Table of mean nearest-neighbour distance, density and density of states near the Fermi level: crystals that contain molybdenum

For each of 9 crystals that contain molybdenum, the table lists the mean nearest-neighbour distance, density and density of states near the Fermi level. These are computed values, obtained with LDA as implemented in VASP.

```
crystal     structure  mean nearest-neighbour distance (Å)  density (g/cm³)  DOS within 0.2 eV of the Fermi level (states/eV per atom)
ZrMoN2          P-3m1                                 2.19             8.36                                                      0.306
TiMo3            P2/m                                 2.65             9.31                                                      0.760
Ti2TaMoSi4       Pmm2                                 2.59             6.95                                                      0.433
PtMoTe2Se2       P3m1                                 2.59             8.84                                                      0.457
ZrTiMo2Si4       Pmm2                                 2.56             6.07                                                      0.514
TaW2Mo2        I4/mmm                                 2.71            15.73                                                      0.389
ReMoTe2C2        P2/m                                 2.24             9.15                                                      0.471
NiMoP2       P6_3/mmc                                 2.31             6.95                                                      0.287
Mo2N             R-3m                                 2.12             9.82                                                      0.557
```

The mean nearest-neighbour distance does not follow the density in any clear way here.

Volumes from LDA are usually a little smaller than measured ones, which makes the densities slightly too high.